### Crystals that contain phosphorus: formation energy and band gap

Each row gives formation energy and band gap for one of 6 crystals that contain phosphorus. The numbers were calculated with rVV10, using the unnamed plane-wave code.

```
crystal    structure  formation energy (eV/atom)  band gap (eV)
GaBPN          P-6m2                     -0.0966          0.880
InBPN          P-6m2                      0.3726          0.483
AlBPN          P-6m2                     -0.5369          0.832
GaB5PN5         P3m1                     -0.3950          0.000
AlB2P3          P3m1                      0.0112          0.000
ZrPtP2Br2         Pm                     -0.6328          0.000
```

Sorting by band gap does not bring any clear order into the formation energy.